### Table of density and volume per atom for crystals of space group Cmcm

Calculations with MACE-MPA-0, performed in MACE 0.3.16, provide the density and volume per atom of 9 crystals of space group Cmcm, which are shown in the table. The column for mean atomic mass comes from the chemical formula alone and not from the calculations.

| crystal | density (g/cm³) | volume per atom (Å³) | mean atomic mass (u) |
|---|---|---|---|
| CsLuCdTe3 | 5.9 | 37.911 | 133.85 |
| SrPb | 6.6 | 37.198 | 147.41 |
| BaCoSO | 5.1 | 19.904 | 61.08 |
| PbZrO3 | 7.9 | 14.629 | 69.28 |
| La3ReO8 | 7.0 | 14.397 | 60.91 |
| LaY2NbO7 | 5.6 | 14.045 | 47.42 |
| Na2SO4 | 2.6 | 13.178 | 20.29 |
| YGa2N3 | 6.3 | 11.947 | 45.06 |
| Al4O5 | 3.5 | 9.867 | 20.88 |

In general, the mean atomic mass is higher where the volume per atom is larger, with some exceptions. The comparison of CsLuCdTe3 with SrPb runs against this pattern. Although CsLuCdTe3 has a larger volume per atom (37.911 Å³ versus 37.198 Å³), its mean atomic mass of 133.85 u is lower than that of SrPb (147.41 u). The mean volume per atom is 14.337 Å³ among the 6 crystals that contain oxygen and 29.019 Å³ among those that do not. Among the crystals in the table, CsLuCdTe3 has the largest volume per atom, at 37.911 Å³, and Al4O5 the smallest, at 9.867 Å³.